I calculated the density and mean nearest-neighbour distance of 17 crystals of four elements with SevenNet-0 in SevenNet, and the table below lists the results. The mean atomic mass is not a result of the calculations. It follows from the formula.

| crystal | mean atomic mass (u) | density (g/cm³) | mean nearest-neighbour distance (Å) |
|---|---|---|---|
| Sc3Si2N3O4 (I-4m2) | 24.75 | 4.24 | 1.93 |
| MgScGaC2 (P-4m2) | 32.60 | 3.64 | 2.29 |
| SrCaTiO4 (I4mm) | 34.22 | 4.26 | 2.08 |
| ScAgGe2O6 (R-3) | 39.41 | 4.61 | 2.01 |
| Ca2RuSnO6 (I4/m) | 39.59 | 5.25 | 2.11 |
| Sr3BPO3 (P6_3/mmc) | 44.08 | 3.74 | 2.07 |
| BaHfTi2O6 (I-42m) | 50.75 | 6.97 | 2.11 |
| Ba3Ti2SnO9 (P-3m1) | 51.36 | 6.26 | 2.19 |
| Ba3Sc2O5F2 (I4/mmm) | 51.66 | 5.18 | 2.33 |
| ZrHf2GeO8 (I-42m) | 54.07 | 8.05 | 1.96 |
| Co3NiSiGe (Pm) | 56.03 | 8.28 | 2.34 |
| Nb4BP2C (P-3m1) | 57.05 | 6.66 | 2.35 |
| Zr2TaNb2N5 (Imm2) | 61.92 | 8.89 | 2.22 |
| Sr2ZrHfS6 (P-3m1) | 63.73 | 4.15 | 2.66 |
| TaNb3C2N2 (C2/m) | 63.96 | 9.46 | 2.20 |
| NiPdSiGe (Pmc2_1) | 66.46 | 7.74 | 2.38 |
| La2TeSO (I-4m2) | 90.70 | 5.72 | 2.82 |

On the whole the mean nearest-neighbour distance goes up with the mean atomic mass, with some exceptions. I note ZrHf2GeO8 as an exception. Against MgScGaC2, it has the higher mean atomic mass (54.07 u against 32.60 u), while its mean nearest-neighbour distance is smaller (1.96 Å against 2.29 Å). The mean nearest-neighbour distance runs from 1.93 Å for Sc3Si2N3O4 up to 2.82 Å for La2TeSO.